## Calculated density of states near the Fermi level and mean nearest-neighbour distance of films with (100) faces

Here we compare 17 films with (100) faces in terms of their density of states near the Fermi level and mean nearest-neighbour distance. The values were computed with r2SCAN, using VASP.

| crystal | crystal structure | film | DOS within 0.2 eV of the Fermi level (states/eV per atom) | mean nearest-neighbour distance (Å) |
|---|---|---|---|---|
| TaW(100) | Cmmm | 9.6 Å | 1.1 | 2.703 |
| Ti2NiIrSi2(100) | Pmn2_1 | 3.7 Å | 0.9 | 2.401 |
| NiPtSi2(100) | Pmn2_1 | 5.2 Å | 0.4 | 2.285 |
| V3B2(100) | P4/mbm | 11.4 Å | 0.6 | 2.042 |
| Ag2PdSn(100) | Pmmn | 9.4 Å | 0.4 | 2.783 |
| Ag5Au4(100) | I4/mmm | 8.6 Å | 0.3 | 2.831 |
| Cu5Pt(100) | C2/m | 15.7 Å | 0.3 | 2.500 |
| SrCu2As2(100) | I4/mmm | 4.1 Å | 0.4 | 2.517 |
| MgAlB4(100) | Immm | 6.1 Å | 0.3 | 1.894 |
| PdRuSiGe(100) | P2_1 | 9.6 Å | 0.3 | 2.462 |
| Sc3CoC4(100) | Immm | 5.1 Å | 0.8 | 1.823 |
| NiCu5(100) | C2/m | 11.3 Å | 0.4 | 2.463 |
| Pd4S(100) | P-42_1c | 10.2 Å | 0.8 | 2.309 |
| ZrNiP2(100) | P4/nmm | 3.6 Å | 0.4 | 2.289 |
| VO2(100) | P4_2/mnm | 11.3 Å | 0.3 | 1.849 |
| ZrTi2N3(100) | C2/m | 13.0 Å | 0.4 | 2.104 |
| Nb2Mo3(100) | C2/m | 19.4 Å | 0.6 | 2.673 |

The mean nearest-neighbour distance is largest for Ag5Au4(100) (2.831 Å) and smallest for Sc3CoC4(100) (1.823 Å). Knowing the density of states near the Fermi level of a crystal here tells us little about its mean nearest-neighbour distance, since the two do not appear to be related in any clear way.